### Calculated maximum zone-centre phonon frequency without LO shift, volume per atom, density and minimum optical phonon frequency for crystals of space group Fd-3m

The table below lists maximum zone-centre phonon frequency without LO shift, volume per atom, density and minimum optical phonon frequency for 7 crystals of space group Fd-3m, calculated with PBE in VASP.

```
crystal,"max. phonon at Γ, no LO shift (cm⁻¹)",volume per atom (Å³),density (g/cm³),min. optical phonon at Γ (cm⁻¹)
AgPO3,779,10.0,6.2,-61.0
Ba2Ta2O7,774,15.0,7.5,-62.4
Sn3N4,700,13.6,7.2,99.9
LiTe2O6,574,15.8,4.2,-172.0
PtS2,340,21.5,6.7,90.9
HfS2,324,23.3,5.8,48.5
LiCd,313,19.1,5.2,111.7
```

- Of all entries, HfS2 shows the largest volume per atom (23.3 Å³) and AgPO3 the smallest (10.0 Å³).
- Broadly, a higher maximum zone-centre phonon frequency without LO shift comes with a smaller volume per atom in this table, although the pattern is not strict.
- Ba2Ta2O7 and Sn3N4 go against this tendency. Ba2Ta2O7 has the higher maximum zone-centre phonon frequency without LO shift (774 cm⁻¹ against 700 cm⁻¹), yet its volume per atom is larger (15.0 Å³ against 13.6 Å³).
- Among the 3 crystals that contain oxygen, the mean volume per atom is 13.6 Å³, compared with 19.4 Å³ for the remaining ones.

When the table shows a phonon frequency below zero, it should be read as imaginary. That points to a structure that is not stable as it stands in this form.